For 15 crystals that contain aluminium, we report the volume per atom, formation energy and density as obtained from calculations with PBEsol, run in GPAW. No calculation is needed for the mean atomic mass, which is obtained from the composition given by the formula.

| crystal | structure | volume per atom (Å³) | mean atomic mass (u) | formation energy (eV/atom) | density (g/cm³) |
|---|---|---|---|---|---|
| Hf2Al3Au3 | Amm2 | 17.31 | 129 | -0.4637 | 12.3 |
| Al2Cu2Au3Pd2 | P3m1 | 14.83 | 109 | -0.3690 | 12.3 |
| AlIn6Sb2As5 | Cm | 28.91 | 95 | -0.1767 | 5.5 |
| BaAl2AuGe | I4mm | 21.97 | 92 | -0.5881 | 7.0 |
| Al2Au | I4/mcm | 17.32 | 84 | -0.2408 | 8.0 |
| Ga3AlAs4 | Pc | 23.01 | 67 | -0.3358 | 4.8 |
| Al5CuPt | Cm | 15.16 | 56 | -0.3315 | 6.2 |
| CsAlS2 | C2/c | 29.98 | 56 | -1.3552 | 3.1 |
| Nb3AlC2 | P6_3/mmc | 13.16 | 55 | -0.6511 | 6.9 |
| Al2WB2 | Imm2 | 12.44 | 52 | 0.1227 | 6.9 |
| YMn2Al3 | P6/mmm | 16.79 | 47 | -0.2566 | 4.6 |
| La3Al2FeO9 | Cmmm | 10.82 | 45 | -3.0390 | 6.9 |
| AlCuS2 | R3m | 18.33 | 39 | -0.7345 | 3.5 |
| Al2Co | CdI2 type | 13.38 | 38 | -0.2128 | 4.7 |
| Al6As2PN3 | P31m | 15.64 | 32 | -0.5635 | 3.4 |

In general, the density follows the mean atomic mass: where the mean atomic mass is higher, the density is usually higher too. One departure from this trend is CsAlS2: its mean atomic mass of 56 u is higher than that of La3Al2FeO9 (45 u), yet its density, 3.1 g/cm³, is lower than the 6.9 g/cm³ of La3Al2FeO9.

Density is the mean atomic mass divided by the volume per atom, so CsAlS2 can be less dense than La3Al2FeO9 while having heavier atoms, provided those atoms take up enough room. This is the case here, with a volume per atom of 29.98 Å³ for CsAlS2 against 10.82 Å³ for La3Al2FeO9. Taken together, the 4 crystals in the table that contain gold reach a mean density of 9.9 g/cm³, while the others average 5.1 g/cm³. Although the mean atomic mass of CsAlS2 is close to that of Nb3AlC2, at 56 u compared with 55 u, the two crystals have clearly different densities, 3.1 g/cm³ for CsAlS2 and 6.9 g/cm³ for Nb3AlC2.